Calculations with rVV10, carried out in VASP, provide the mean nearest-neighbour distance, density and formation energy of the 16 crystals that contain copper listed below. The values of mean atomic mass were taken from the formulas and are not outputs of the calculations.

```
crystal           mean nearest-neighbour distance (Å)  density (g/cm³)  mean atomic mass (u)  formation energy (eV/atom)
CoCu2Au (F-43m)                                 2.614           11.560                 95.75                        0.22
Cu2AuPt (F-43m)                                 2.705           14.138                129.79                        0.02
Ti3Cu (Pm-3n)                                   2.579            5.472                 51.79                       −0.05
CuBSe2 (I-42d)                                  2.194            5.449                 58.07                       −0.08
TlCu2BSe4 (I-4)                                 2.286            6.144                 82.27                       −0.10
TiCu2Au (F-43m)                                 2.689           10.310                 92.98                       −0.14
ZrCu (P4/nmm)                                   2.750            7.188                 77.39                       −0.15
TlCuSe2 (I-42d)                                 2.530            6.496                106.47                       −0.19
InCuS (Pma2)                                    2.342            4.744                 70.14                       −0.19
CrCu2S4 (P-42m)                                 2.193            3.566                 43.90                       −0.47
CrCoCuS4 (P222)                                 2.190            3.574                 43.25                       −0.51
InCuO (Pma2)                                    1.994            5.860                 64.79                       −0.60
CuAgTcCl6 (R3)                                  2.337            4.029                 53.46                       −0.72
ZnCuO2 (P4mm)                                   1.990            5.351                 40.23                       −0.88
CuSnO2 (Cm)                                     1.985            5.773                 53.56                       −0.96
HfCdCu2O4 (P4mm)                                2.120            7.812                 60.25                       −1.36
```

In general, crystals with a larger mean nearest-neighbour distance also have a higher formation energy, although the relation is not strict. This does not hold for ZrCu and Ti3Cu. The mean nearest-neighbour distance is 2.750 Å for ZrCu and 2.579 Å for Ti3Cu, whereas the formation energy is −0.15 eV/atom for ZrCu and −0.05 eV/atom for Ti3Cu, so that the formation energy of ZrCu is lower.